**Table of Fermi velocity, maximum zone-centre phonon frequency without LO shift and minimum optical phonon frequency for crystals with the half-Heusler structure that contain silicon**

Each of the 8 crystals with the half-Heusler structure that contain silicon in the table was calculated with LDA in Quantum ESPRESSO, and the rows give the resulting Fermi velocity, maximum zone-centre phonon frequency without LO shift and minimum optical phonon frequency.

| crystal | mean Fermi velocity (×10⁵ m/s) | max. phonon at Γ, no LO shift (cm⁻¹) | min. optical phonon at Γ (cm⁻¹) |
|---|---|---|---|
| CoPtSi | 6.09 | 398.0 | 237.80 |
| PtIrSi | 10.98 | 374.7 | 191.38 |
| PtRhSi | 9.30 | 368.6 | 218.07 |
| PdPtSi | 6.47 | 338.9 | 187.14 |
| RuMoSi | 3.75 | 318.6 | 235.35 |
| NbNiSi | 3.24 | 314.0 | 267.91 |
| VRuSi | 2.36 | 298.1 | 211.72 |
| NbRuSi | 3.30 | 272.5 | 206.14 |

In most pairs of crystals, the one with the higher Fermi velocity also has the higher maximum zone-centre phonon frequency without LO shift. The Fermi velocity of PtRhSi is higher than that of CoPtSi, 9.30 ×10⁵ m/s compared with 6.09 ×10⁵ m/s, and still its maximum zone-centre phonon frequency without LO shift is lower: 368.6 cm⁻¹ for PtRhSi, 398.0 cm⁻¹ for CoPtSi. A mean Fermi velocity of 8.21 ×10⁵ m/s is found for the 4 crystals that contain platinum, compared with 3.16 ×10⁵ m/s for all others. The Fermi velocity spans from 2.36 ×10⁵ m/s for VRuSi to 10.98 ×10⁵ m/s for PtIrSi.